### Bulk modulus, Young's modulus, density of states near the Fermi level and mean nearest-neighbour distance of crystals that contain antimony

For 8 crystals that contain antimony, the bulk modulus, Young's modulus, density of states near the Fermi level and mean nearest-neighbour distance were obtained from PBE calculations carried out in VASP 6.6.1, and the results are compiled below.

| crystal | structure | bulk modulus (GPa) | Young's modulus (GPa) | DOS within 0.2 eV of the Fermi level (states/eV per atom) | mean nearest-neighbour distance (Å) |
|---|---|---|---|---|---|
| Ni3Sb | Cu3Au type | 165.6 | 165.6 | 0.9 | 2.6415 |
| InSb | rock salt | 47.7 | 36.2 | 0.7 | 3.0736 |
| PtSb | NiAs type | 124.5 | 88.5 | 0.5 | 2.7871 |
| MgPtSb | half-Heusler | 88.8 | 91.7 | 0.4 | 2.7500 |
| LiPd2Sb | Heusler | 106.4 | 79.5 | 0.4 | 2.7578 |
| Li2PtSb | F-43m | 79.9 | 78.6 | 0.3 | 2.7520 |
| AlGaSbN | Pmm2 | 73.0 | 70.7 | 0.3 | 2.1595 |
| AlBSbAs | Pmm2 | 74.7 | 118.5 | 0.1 | 2.3114 |

The upper end of the bulk modulus range is occupied by Ni3Sb (165.6 GPa) and the lower end by InSb (47.7 GPa). As a general tendency, crystals whose bulk modulus is higher also have a higher Young's modulus. An exception is provided by LiPd2Sb and AlBSbAs: LiPd2Sb has the higher bulk modulus (106.4 GPa against 74.7 GPa), yet its Young's modulus is lower (79.5 GPa against 118.5 GPa).